Below are the formation energy and degree of spin polarisation near the Fermi level of 20 crystals of two elements. All values were calculated with PBE using VASP.

| crystal | formation energy (eV/atom) | degree of spin polarisation (%) |
|---|---|---|
| RuRe (CsCl type) | 0.563 | 7.8 |
| Fe2Ni3 (C2/m) | -0.018 | 67.2 |
| Fe2O3 (R-3c) | -1.200 | 98.0 |
| TaCo (CsCl type) | -0.119 | 15.0 |
| FeSi (P6/mmm) | -0.316 | 61.3 |
| Mn2Ru3 (Immm) | 0.084 | 6.6 |
| FeCo3 (P4/mmm) | 0.100 | 68.0 |
| Ni3Cu (R-3m) | 0.015 | 72.4 |
| FeSi (C2/m) | -0.347 | 23.0 |
| FePd9 (P-6m2) | 0.002 | 30.1 |
| Fe2Ni5 (Immm) | -0.045 | 68.9 |
| Ni2Cu3 (Immm) | 0.016 | 36.7 |
| Ni3Cu (I4/mmm) | 0.028 | 68.4 |
| LuNi5 (P6/mmm) | -0.321 | 33.2 |
| MnSn (P4/mmm) | 0.249 | 27.2 |
| MnZn3 (P-6m2) | 0.064 | 14.0 |
| Fe2Ni3 (P-3m1) | 0.021 | 68.0 |
| CoCu (WC type) | 0.148 | 66.3 |
| NiPt (P4/nmm) | -0.036 | 49.1 |
| FePd3 (Pmmn) | -0.095 | 50.1 |

Formation energy ranges from -1.200 eV/atom for Fe2O3 to 0.563 eV/atom for RuRe. Across the table, knowing the degree of spin polarisation near the Fermi level of a crystal says little about its formation energy.